The following 12 crystals of space group Imma were calculated with PET-OMAD-S, using UPET 0.3.1. For each crystal the table shows the Young's modulus, mean nearest-neighbour distance and Poisson's ratio.

```
crystal     Young's modulus (GPa)  mean nearest-neighbour distance (Å)  Poisson's ratio
K2Li2SeS                       41                               2.7623            0.242
TiVMo                         130                               2.6529            0.368
Hf4SiC                         94                               2.3293            0.343
MgSn2PbTe4                     58                               3.0804            0.274
TaVRe                         206                               2.6615            0.356
InRuPb                         96                               2.7803            0.341
NbVC2                         394                               2.1255            0.270
Cd3SnTe4                       59                               3.0029            0.301
Cd2AgCCl                       73                               2.4080            0.353
MgPtPb                         87                               2.7580            0.304
TiCoCuO4                      152                               1.9389            0.365
Pb2SeS                         62                               2.9821            0.295
```

Of all the crystals listed, NbVC2 has the highest Young's modulus, at 394 GPa. The lowest value belongs to K2Li2SeS, at 41 GPa. The mean nearest-neighbour distance and the Young's modulus tend to move in opposite directions here: a larger mean nearest-neighbour distance usually comes with a lower Young's modulus. TaVRe and Hf4SiC go against this trend. TaVRe has the larger mean nearest-neighbour distance of the two (2.6615 Å against 2.3293 Å), yet its Young's modulus (206 GPa) is higher than that of Hf4SiC (94 GPa). Of the crystals in the table, 3 contain vanadium. Their mean Young's modulus is 243 GPa, while the others average 80 GPa.